Calculations with PET-OMat-S+D3(BJ) in UPET 0.3.1 supplied the density, bulk modulus and Young's modulus shown here for 6 crystals that contain zinc.

```
crystal	structure	density (g/cm³)	bulk modulus (GPa)	Young's modulus (GPa)
ZnSiN2	R3m	4.8	174.8	235
Zn2GeSnN4	Pc	6.3	154.0	204
MgZnSe2	R3m	4.2	54.7	53
MgZnSe2	P3m1	4.2	55.2	52
Mg4Zn4TeSe7	Pm	4.3	52.2	49
MgZnBr3Cl	P-1	4.0	23.3	30
```

As a rule, though not always, the entries with a higher density also show a higher Young's modulus. For Mg4Zn4TeSe7 (density 4.3 g/cm³, Young's modulus 49 GPa) and MgZnSe2 (R3m) (density 4.2 g/cm³, Young's modulus 53 GPa), the tendency fails: the higher density belongs to Mg4Zn4TeSe7, yet its Young's modulus is lower. Splitting the table, the 3 crystals that contain selenium average 4.2 g/cm³ in density, while the others average 5.0 g/cm³. Calculations of this kind do not show whether all of these crystals can be made. Some exist only on paper.